### Computed minimum direct gap and formation energy of crystals that contain germanium

I calculated minimum direct gap and formation energy for 13 crystals that contain germanium with r2SCAN, using GPAW 26.7.0. The results are collected in the table below.

```
crystal            minimum direct gap (eV)  formation energy (eV/atom)
ZrHf2GeO8 (I-42m)                      4.9                       −3.29
GeO2 (Pbcn)                            2.6                       −1.79
SiGePbO6 (P2)                          2.2                       −1.68
CsKGe2Br6 (Pm)                         3.6                       −1.32
Li4SiGeS6 (P1)                         3.1                       −1.13
Ca2Ge (Pnma)                           0.6                       −0.71
Cu4SiGeS6 (P1)                         0.8                       −0.49
Ag2GePbTe4 (Ama2)                      0.8                       −0.17
GeSnTe2 (Cm)                           0.6                       −0.14
Si3Ge (R3m)                            1.4                        0.01
Si5Ge3Sn2 (Cm)                         0.6                        0.07
Si14GeC (P-4m2)                        0.3                        0.08
Ge7C5 (R3)                             0.9                        0.54
```

The largest value of minimum direct gap in this set, 4.9 eV, is that of ZrHf2GeO8. The smallest, 0.3 eV, is that of Si14GeC. In most cases a higher formation energy goes along with a smaller minimum direct gap. Si3Ge and Ca2Ge are an exception. Si3Ge has the higher formation energy (0.01 eV/atom against −0.71 eV/atom). Yet its minimum direct gap is larger, at 1.4 eV against 0.6 eV. Among the entries, 3 crystals contain oxygen. Their mean minimum direct gap comes to 3.2 eV, while the remaining crystals give 1.3 eV.